# Data on sodium vacancies: maximum atomic spin moment, outward shift of the neighbours, maximum gap near the Fermi level and defect formation energy

The maximum atomic spin moment, outward shift of the neighbours, maximum gap near the Fermi level and defect formation energy of the 10 sodium vacancies in the following table are calculated values, obtained with r2SCAN as implemented in the unnamed code.

| crystal | crystal structure | defect | max. spin moment of an atom (μB) | mean outward shift of neighbours (Å) | max. gap near the Fermi level (eV) | defect formation energy (eV) |
|---|---|---|---|---|---|---|
| Na2O | antifluorite | Na vacancy, cell of 47 atoms | 0.15 | 0.17 | 2.6 | 0.68 |
| NaCoO2 | R-3m | Na vacancy, cell of 27 atoms | 0.12 | 0.03 | 1.5 | 2.36 |
| NaCrS2 | R-3m | Na vacancy, cell of 27 atoms | 2.79 | 0.01 | 1.7 | 2.90 |
| NaLi3H4 | Pm-3m | Na vacancy, cell of 31 atoms | 0.06 | -0.01 | 4.1 | 3.32 |
| Na2Cu2TeO6 | C2/m | Na vacancy, cell of 32 atoms | 0.68 | 0.05 | 0.9 | 3.98 |
| Na3LiAl4O8 | C2 | Na vacancy (site 2 of 2), cell of 31 atoms | 0.14 | 0.08 | 4.6 | 4.65 |
| NaCNO | R3m | Na vacancy, cell of 51 atoms | 0.04 | 0.35 | 5.1 | 5.15 |
| Na2SO4 | Fddd | Na vacancy, cell of 41 atoms | 0.07 | 0.17 | 6.0 | 5.19 |
| Na3InP2O8 | C2/m | Na vacancy (6-fold site), cell of 41 atoms | 0.08 | 0.09 | 4.3 | 5.21 |
| Na2MoO4 | spinel | Na vacancy, cell of 27 atoms | 0.11 | 0.09 | 4.7 | 5.57 |

- The outward shift of the neighbours and the maximum gap near the Fermi level tend to rise together: where the outward shift of the neighbours is larger, the maximum gap near the Fermi level is mostly larger too.
- The Na vacancy in Na2O and the Na vacancy in Na3LiAl4O8 go against this: the Na vacancy in Na2O has the larger outward shift of the neighbours of the two (0.17 Å against 0.08 Å), yet its maximum gap near the Fermi level is smaller (2.6 eV against 4.6 eV).
- The Na vacancy in Na2Cu2TeO6 and the Na vacancy in NaLi3H4 likewise depart from the tendency, since the Na vacancy in Na2Cu2TeO6 has the larger outward shift of the neighbours (0.05 Å versus -0.01 Å) while its maximum gap near the Fermi level of 0.9 eV is smaller than the 4.1 eV found for the Na vacancy in NaLi3H4.
- The outward shift of the neighbours is largest for the Na vacancy in NaCNO, at 0.35 Å, and smallest for the Na vacancy in NaLi3H4, at -0.01 Å.

Each defect is taken as neutral, and its energy is referred to the pure elements as the source and sink of atoms.